## The density of states near the Fermi level and maximum atomic spin moment of point defects in crystals that contain oxygen

Here we collect calculated values of the density of states near the Fermi level and maximum atomic spin moment for 7 point defects in crystals that contain oxygen. Every value comes from PBE calculations run in Quantum ESPRESSO 7.5. Before these calculations, the structures were relaxed using PBEsol, which is not the method used for the values here.

| crystal | crystal structure | defect | DOS within 0.4 eV of the Fermi level (states/eV per atom) | max. spin moment of an atom (μB) |
|---|---|---|---|---|
| Ba2MnFeO6 | P4/mmm | 16.7% F | 0.24 | 3.00 |
| MgCoO2 | R-3m | 25% Bi | 0.32 | 2.34 |
| BaCoO3 | P6_3/mmc | Ba vacancy, cell of 29 atoms | 0.41 | 0.95 |
| Hf2TiVO8 | Cmm2 | V-on-Hf antisite (site 2 of 2), cell of 24 atoms | 0.32 | 0.89 |
| CoPtO2 | R-3m | 25% Cu | 0.40 | 0.64 |
| NbV3O8 | Cmmm | V vacancy (site 2 of 2), cell of 23 atoms | 0.32 | 0.53 |
| Sr2TiRuO6 | P4/mmm | 8.33% N | 0.15 | 0.03 |

The density of states near the Fermi level and the maximum atomic spin moment show no obvious connection across these crystals. The highest density of states near the Fermi level in the table belongs to the Ba vacancy in BaCoO3, at 0.41 states/eV per atom, and the lowest to Sr2TiRuO6 with 8.33% N, at 0.15 states/eV per atom. The 3 crystals that contain cobalt have a mean density of states near the Fermi level of 0.38 states/eV per atom, the others a mean of 0.26 states/eV per atom.